# Elastic constant C33 and mean nearest-neighbour distance in crystals that contain mercury

I ran PET-OMat-S calculations in UPET for 17 crystals that contain mercury, and the table collects the resulting elastic constant C33 and mean nearest-neighbour distance.

| crystal | C33 (GPa) | mean nearest-neighbour distance (Å) |
|---|---|---|
| HgPbS2 (P3m1) | 46.04 | 2.67 |
| Hg3SnTe2S2 (P4/mmm) | 47.47 | 2.91 |
| MnHg3 (P4/mmm) | 51.44 | 3.12 |
| Mg2HgTe3 (P3m1) | 53.43 | 2.83 |
| Cu2HgGeTe4 (I-42m) | 58.10 | 2.64 |
| HgCdTe2 (P3m1) | 58.71 | 2.88 |
| Hg5Te4Se (R3m) | 60.65 | 2.83 |
| HgSbS2 (R-3m) | 64.79 | 2.83 |
| Mg2Hg2TeSe3 (R3m) | 67.16 | 2.66 |
| Cd2Hg2SeS3 (P3m1) | 80.53 | 2.59 |
| Hg8SeS7 (P3m1) | 81.09 | 2.60 |
| Cd2HgS3 (P3m1) | 86.08 | 2.58 |
| Ba2Ca2HgPd3O8 (P4/mmm) | 117.18 | 2.19 |
| LiHgB2C2 (P-3m1) | 132.59 | 1.92 |
| Ni2HgPb (P-6m2) | 149.47 | 2.67 |
| Be3HgSeS3 (P3m1) | 175.74 | 2.19 |
| Ni6AuHg (P-6m2) | 273.13 | 2.53 |

- The elastic constant C33 and the mean nearest-neighbour distance largely move against each other: the higher the one, the smaller the other, as a rule.
- HgCdTe2 and HgPbS2 break the pattern. With 58.71 GPa, HgCdTe2 has the higher elastic constant C33 (against 46.04 GPa for HgPbS2), while its mean nearest-neighbour distance of 2.88 Å is larger than the 2.67 Å of HgPbS2.
- Likewise, Ni2HgPb has a higher elastic constant C33 than Cd2Hg2SeS3 (149.47 GPa and 80.53 GPa), while the mean nearest-neighbour distance of Ni2HgPb, 2.67 Å, is larger than the 2.59 Å of Cd2Hg2SeS3.
- Ni6AuHg has the highest elastic constant C33 here (273.13 GPa), while HgPbS2 sits at the other end with 46.04 GPa.